The table lists formation energy, mean nearest-neighbour distance and density for 10 crystals of space group P-6m2, calculated with rVV10 in the unnamed plane-wave code.

| crystal | formation energy (eV/atom) | mean nearest-neighbour distance (Å) | density (g/cm³) |
|---|---|---|---|
| MgPbS2 | −0.8453 | 2.556 | 4.109 |
| GaBPN | −0.0966 | 1.862 | 3.181 |
| InBP2 | 0.9466 | 2.262 | 3.216 |
| AlBP2 | 0.3461 | 2.109 | 1.891 |
| B5SbN6 | 0.6956 | 1.645 | 2.937 |
| FeBN2 | 0.0199 | 1.632 | 3.498 |
| ZnSnTe2 | −0.1527 | 2.794 | 4.871 |
| GaBP2 | 0.4312 | 2.099 | 2.780 |
| Ga2NCl | −0.4039 | 2.241 | 3.808 |
| ReSnS4 | −0.2402 | 2.533 | 5.759 |

- The density ranges from 1.891 g/cm³ for AlBP2 to 5.759 g/cm³ for ReSnS4.
- The density and the formation energy largely run against each other: a higher density usually comes with a lower formation energy.
- InBP2 departs from this. Its density is higher than that of AlBP2 (3.216 g/cm³ against 1.891 g/cm³), yet its formation energy is higher (0.9466 eV/atom against 0.3461 eV/atom).
- The density increases at every step down the group: AlBP2 1.891 g/cm³, GaBP2 2.780 g/cm³, InBP2 3.216 g/cm³.
- Separating the 6 crystals that contain boron gives a mean density of 2.917 g/cm³ for them and 4.637 g/cm³ for the rest.
- GaBPN and InBP2 have nearly the same density (3.181 g/cm³ and 3.216 g/cm³) but clearly different formation energy (−0.0966 eV/atom and 0.9466 eV/atom).